### Point defects in crystals that contain tungsten compared by maximum shift of a host atom, outward shift of the neighbours, density of states near the Fermi level and defect formation energy

The table below lists the maximum shift of a host atom, outward shift of the neighbours, density of states near the Fermi level and defect formation energy of 15 point defects in crystals that contain tungsten, all calculated with r2SCAN in VASP 6.6.1.

| crystal | crystal structure | defect | max. shift of a host atom (Å) | mean outward shift of neighbours (Å) | DOS within 0.4 eV of the Fermi level (states/eV per atom) | defect formation energy (eV) |
|---|---|---|---|---|---|---|
| AlWMo2 | Heusler | Al-on-Mo antisite, cell of 32 atoms | 0.055 | 0.039 | 0.803 | -0.3 |
| TaCoW2 | F-43m | Ta vacancy, cell of 31 atoms | 0.063 | -0.022 | 0.606 | 3.7 |
| Ru3WO8 | Pmmm | Ru vacancy (site 1 of 3), cell of 23 atoms | 0.280 | 0.226 | 0.538 | 3.5 |
| RuWO4 | Cmmm | O vacancy (next to 2 Ru and 1 W), cell of 23 atoms | 0.103 | -0.037 | 0.444 | 4.5 |
| W2MoN3 | P-6m2 | N vacancy (next to 3 Mo and 3 W), cell of 23 atoms | 0.111 | -0.033 | 0.442 | 0.2 |
| ZrW2 | cubic Laves | W-on-Zr antisite, cell of 24 atoms | 0.021 | -0.018 | 0.433 | 1.4 |
| WP | WC type | P-on-W antisite, cell of 36 atoms | 0.068 | 0.003 | 0.399 | 2.8 |
| TiAl6W | C2/m | Ti-on-Al antisite (next to 8 Al, 1 Ti and 3 W), cell of 24 atoms | 0.043 | -0.006 | 0.385 | 0.9 |
| TaWMo | I4mm | Mo-on-Ta antisite, cell of 27 atoms | 0.021 | -0.020 | 0.379 | 0.4 |
| WMo3Si8 | C2/m | Si vacancy (site 2 of 4), cell of 35 atoms | 0.098 | -0.010 | 0.304 | 3.0 |
| W2Mo2Si5Ge3 | Pm | Ge-on-Mo antisite (next to 3 Ge and 7 Si), cell of 24 atoms | 0.178 | 0.063 | 0.293 | 5.9 |
| WMoSi3Ge | P4mm | Ge-on-Mo antisite, cell of 24 atoms | 0.096 | 0.062 | 0.285 | 6.0 |
| NbAl6W | C2/m | Al vacancy (next to 8 Al, 3 Nb and 1 W), cell of 23 atoms | 0.170 | -0.056 | 0.205 | 1.5 |
| WMoSi2Ge2 | P4mm | Ge-on-Si antisite (next to 5 Ge, 4 Mo and 1 W), cell of 24 atoms | 0.024 | 0.020 | 0.150 | 0.5 |
| W4MoSi10 | Immm | Mo-on-W antisite (site 1 of 2), cell of 30 atoms | 0.003 | -0.002 | 0.097 | -0.5 |

As for maximum shift of a host atom and density of states near the Fermi level, the table gives no sign that one tracks the other.

The defects are taken as neutral, with energies for atoms exchanged with the pure elements.